Calculations with CAM-B3LYP in VASP 6.6.1 give the band gaps for the 20 crystals of four elements in the table below. The crystal structures used here had been relaxed beforehand with r2SCAN. We include the mean atomic mass for reference. It comes from the chemical formula, not from the calculations.

| crystal | band gap (eV) | mean atomic mass (u) |
|---|---|---|
| AlGaIn2O6 (P-6m2) | 6.723 | 42.23 |
| ScGaIn2O6 (P-6m2) | 6.630 | 44.03 |
| ZnAlAsS (R3m) | 4.945 | 49.84 |
| ZrHf2GeO8 (C2/m) | 7.226 | 54.07 |
| AlGaAg2S4 (I-42m) | 5.012 | 55.09 |
| Al4CdAs4S (R3m) | 5.854 | 55.21 |
| ScGaAg2S4 (I-42m) | 5.286 | 57.33 |
| Al2InSbP2 (Imm2) | 3.586 | 58.75 |
| Al4CdAs4Se (R3m) | 5.841 | 59.90 |
| ZnAlSbS (R3m) | 3.129 | 61.55 |
| Al4CdAs4Te (R3m) | 5.044 | 64.76 |
| Cu2HgGeS4 (I-42m) | 3.729 | 66.07 |
| Cu2HgGeS4 (I-4) | 3.902 | 66.07 |
| Al5Ga3Sb4As4 (Cm) | 2.980 | 70.68 |
| GaAg2BiS4 (I-42m) | 3.759 | 77.84 |
| Cu2HgSnSe4 (I-42m) | 2.592 | 95.28 |
| MgCd3Te2Se2 (P3m1) | 3.769 | 96.83 |
| ZnCd3Te2Se2 (P3m1) | 3.534 | 101.97 |
| Al2CuAuTe4 (I-4) | 4.301 | 103.11 |
| Cd3HgTe2Se2 (P3m1) | 2.849 | 118.87 |

The band gap is largest for ZrHf2GeO8, at 7.226 eV, and smallest for Cu2HgSnSe4, at 2.592 eV. On the whole, the band gap is smaller where the mean atomic mass is higher, although this is a tendency and not a strict rule.

One exception: Al2CuAuTe4 has a higher mean atomic mass than ZnAlSbS (103.11 u against 61.55 u), while its band gap is larger (4.301 eV against 3.129 eV). The mean band gap is 6.860 eV for the 3 crystals that contain oxygen and 4.124 eV for all the others. Consider the series Al4CdAs4S 5.854 eV, Al4CdAs4Se 5.841 eV, Al4CdAs4Te 5.044 eV. Here one element is replaced by the next one down its group, and each time the band gap decreases. A similar mean atomic mass does not guarantee a similar band gap. Al2InSbP2 has 58.75 u and Al4CdAs4Se has 59.90 u, but their band gaps are 3.586 eV and 5.841 eV.